The ionisation energy, mean nearest-neighbour distance and surface energy of 6 films with (0001) faces were computed at the PBE level with SIESTA. The table below collects the results.

| crystal | crystal structure | film | ionisation energy (eV) | mean nearest-neighbour distance (Å) | surface energy (J/m²) |
|---|---|---|---|---|---|
| Sc2O3(0001) | P-3m1 | 5.5 Å | 6.9 | 2.132 | 0.54 |
| SiO2(0001) | P3_121 | 9.1 Å | 8.4 | 1.614 | 2.35 |
| Li3Sb(0001) | P6_3/mmc | 16.7 Å | 2.8 | 2.701 | 0.41 |
| YOF(0001) | R-3m | 6.3 Å | 6.1 | 2.309 | 1.04 |
| In2Se3(0001) | R-3c | 6.3 Å | 5.7 | 2.647 | 0.16 |
| Si3N4(0001) | P6_3/m | 7.3 Å | 5.7 | 1.698 | 2.77 |

The highest surface energy was found for Si3N4(0001), at 2.77 J/m². The lowest surface energy belonged to In2Se3(0001), at 0.16 J/m². A larger mean nearest-neighbour distance generally went together with a lower surface energy. Li3Sb(0001) and In2Se3(0001) did not follow this tendency. Li3Sb(0001) had the larger mean nearest-neighbour distance of the two (2.701 Å against 2.647 Å), but its surface energy of 0.41 J/m² was higher than the 0.16 J/m² of In2Se3(0001).